Crystals that contain gallium compared by effective electron mass and volume per atom

None of the values below were measured. The effective electron mass and volume per atom of these 17 crystals that contain gallium were calculated with LDA in GPAW. The mean atomic mass is not a result of the calculations. It follows directly from the chemical formula.

<table>
<tr><th>crystal</th><th>electron mass (mₑ)</th><th>volume per atom (Å³)</th><th>mean atomic mass (u)</th></tr>
<tr><td>Al3GaB2N6 (P3m1)</td><td>0.510</td><td>9.05</td><td>21.4</td></tr>
<tr><td>GaBiSO6 (P312)</td><td>0.714</td><td>11.06</td><td>45.2</td></tr>
<tr><td>ScAl2GaN4 (Pm)</td><td>0.338</td><td>11.42</td><td>28.1</td></tr>
<tr><td>ScAl2GaN4 (P3m1)</td><td>0.842</td><td>11.42</td><td>28.1</td></tr>
<tr><td>YAl2GaN4 (P3m1)</td><td>0.247</td><td>12.17</td><td>33.6</td></tr>
<tr><td>Al5GaP2N4 (P31m)</td><td>0.225</td><td>13.22</td><td>26.9</td></tr>
<tr><td>Al5GaAsPN4 (P3)</td><td>0.208</td><td>13.47</td><td>30.5</td></tr>
<tr><td>YGaN2 (P3m1)</td><td>0.227</td><td>14.31</td><td>46.7</td></tr>
<tr><td>GaBS2 (P-6m2)</td><td>0.463</td><td>16.51</td><td>36.2</td></tr>
<tr><td>Ga2S3 (R-3c)</td><td>0.078</td><td>17.70</td><td>47.1</td></tr>
<tr><td>GaBSbAs (R3m)</td><td>0.291</td><td>19.79</td><td>69.3</td></tr>
<tr><td>Al2GaBAs4 (P-42m)</td><td>0.230</td><td>19.86</td><td>54.3</td></tr>
<tr><td>Ga2CdS4 (I-4)</td><td>0.202</td><td>21.46</td><td>54.3</td></tr>
<tr><td>Ga4TeSeS2 (P3m1)</td><td>0.131</td><td>23.45</td><td>68.7</td></tr>
<tr><td>Al3GaSbAs3 (R3m)</td><td>0.105</td><td>23.75</td><td>62.1</td></tr>
<tr><td>GaInSe2 (P-3m1)</td><td>0.072</td><td>25.58</td><td>85.6</td></tr>
<tr><td>Al3GaSb3As (R3m)</td><td>0.123</td><td>26.63</td><td>73.9</td></tr>
</table>

By and large, the larger the volume per atom, the smaller the effective electron mass. The tendency has exceptions, among them GaBSbAs and Al5GaP2N4. Although the volume per atom of GaBSbAs is larger, at 19.79 Å³ against 13.22 Å³, its effective electron mass is larger: 0.291 mₑ against 0.225 mₑ.